Sheets that contain bromine: calculated layer spacing, mean nearest-neighbour distance, minimum direct gap and energy above the bulk

I ran r2SCAN+rVV10 calculations in the unnamed plane-wave code for 8 sheets that contain bromine, and the table gives the layer spacing, mean nearest-neighbour distance, minimum direct gap and energy above the bulk that came out of them.

| crystal | form | layer spacing (Å) | mean nearest-neighbour distance (Å) | minimum direct gap (eV) | energy above the bulk (J/m²) |
|---|---|---|---|---|---|
| MoTe4Br | 2 layers | 6.671 | 2.76 | 1.2 | 0.32 |
| NaLiNb2Br12 | 2 layers | 9.906 | 2.55 | 1.6 | 0.27 |
| Ti2BrN2Cl | 3 layers | 8.083 | 2.17 | 0.2 | 0.26 |
| HfBrN | 3 layers | 8.630 | 2.33 | 2.5 | 0.24 |
| LiBiBr2Cl2 | 2 layers | 4.986 | 2.67 | 3.5 | 0.23 |
| AlBr3 | 2 layers | 6.223 | 2.50 | 4.5 | 0.21 |
| GeSnI2Br2 | 2 layers | 6.720 | 2.92 | 2.1 | 0.20 |
| PbBr2 | 3 layers | 6.277 | 3.04 | 3.0 | 0.18 |

On the whole, the minimum direct gap is smaller where the layer spacing is larger, though not in every case. The tendency does not hold for HfBrN and MoTe4Br. The layer spacing of HfBrN is 8.630 Å and that of MoTe4Br is 6.671 Å, but the minimum direct gap of HfBrN, 2.5 eV, is larger than the 1.2 eV of MoTe4Br. I find the largest minimum direct gap for AlBr3, 4.5 eV, and the smallest for Ti2BrN2Cl, 0.2 eV.